## Results for crystals of space group R3m that contain tellurium: band gaps

The values in this table were calculated, not taken from elsewhere: band gaps for 8 crystals of space group R3m that contain tellurium, from PBE+D3 runs in VASP 6.6.1. All structures had been relaxed with PBE+D3(BJ) first, and the calculations here were done on those. The mean atomic mass was derived from the formula rather than from the runs. The calculations did not establish that every crystal here can be made. Several are known only on paper.

| crystal | mean atomic mass (u) | band gap (eV) |
|---|---|---|
| CdPbTe2 | 144 | 0.69 |
| In8TeSe6S | 97 | 0.33 |
| Ga2TeSe | 87 | 0.28 |
| InTe | 121 | 0.23 |
| BiSbTe2Se | 133 | 0.21 |
| Sb2Te2Se | 116 | 0.16 |
| InSb3Te6 | 125 | 0.00 |
| GaTlTeSe | 120 | 0.00 |

In this table the band gap and the mean atomic mass showed no clear relation.